Below are calculated values for 8 crystals of two elements. The table gives the density and volume per atom, computed with PBEsol+U in SIESTA. The formula alone gives the mean atomic mass. No calculation was needed for it.

| crystal | structure | density (g/cm³) | mean atomic mass (u) | volume per atom (Å³) |
|---|---|---|---|---|
| TiO2 | P6_3/mmc | 1.8 | 27 | 24.85 |
| TiO2 | P3_221 | 2.2 | 27 | 20.30 |
| TiO2 | P6_222 | 2.2 | 27 | 20.20 |
| CrF3 | R-3c | 4.0 | 27 | 11.43 |
| ZrO2 | I4_1/amd | 4.8 | 41 | 14.27 |
| Nb2O5 | C2/c | 5.3 | 38 | 11.96 |
| CdO | rock salt | 8.2 | 64 | 13.00 |
| HfO2 | rutile | 9.4 | 70 | 12.37 |

As a tendency, the density is lower in crystals whose volume per atom is larger. CdO and CrF3 break the tendency. With 13.00 Å³, CdO has a larger volume per atom than CrF3, which has 11.43 Å³. Yet the density of CdO, 8.2 g/cm³, is higher than that of CrF3, 4.0 g/cm³. The mean atomic mass of CdO is 64 u. For CrF3 it is 27 u. This higher mass makes CdO the denser crystal, despite its larger volume per atom. The 3 crystals that contain titanium have a mean volume per atom of 21.78 Å³. The others have a mean of 12.61 Å³.